Calculations with MACE-MPA-0 in MACE 0.3.16 yield the bulk modulus, shear modulus and formation energy of the 13 crystals that contain nitrogen in the table.

```
crystal	bulk modulus (GPa)	shear modulus (GPa)	formation energy (eV/atom)
Ba6GaN5 (P6_3/mcm)	47	16.6	-0.45
ScGa3In2N6 (Cm)	122	59.5	-0.48
Nb2Cr2CN (P2_1/m)	300	139.3	-0.57
HfNb3C2N2 (P-6m2)	300	137.0	-0.91
YAl3P2N2 (Cm)	91	35.7	-0.96
Hf3MoN2 (Imm2)	187	82.4	-1.07
SrAsNO2 (P4/mmm)	141	103.9	-1.18
HfTiNb2N4 (P2/m)	292	117.6	-1.39
ZrHfCN (P2_1/m)	263	175.6	-1.43
Ti4CN3 (C2/m)	271	192.9	-1.59
Hf2Ti2NbN5 (Imm2)	262	117.6	-1.63
HfTi5N6 (P-6m2)	265	173.0	-1.72
Zr5Hf3N8 (P3m1)	245	145.7	-1.73
```

A higher shear modulus mostly goes with a lower formation energy. An exception is Nb2Cr2CN: its shear modulus is higher than that of SrAsNO2 (139.3 GPa against 103.9 GPa), yet its formation energy is higher (-0.57 eV/atom against -1.18 eV/atom). A further exception is Ti4CN3. Its shear modulus of 192.9 GPa is higher than that of Zr5Hf3N8 (145.7 GPa), yet its formation energy of -1.59 eV/atom is higher than the -1.73 eV/atom of Zr5Hf3N8. The 4 crystals that contain titanium have a mean formation energy of -1.58 eV/atom, the others one of -0.98 eV/atom. The formation energy of Ba6GaN5, -0.45 eV/atom, is the highest in the table, and that of Zr5Hf3N8, -1.73 eV/atom, is the lowest.

Whether every one of these crystals can be made is not settled by such calculations. Some exist only on paper.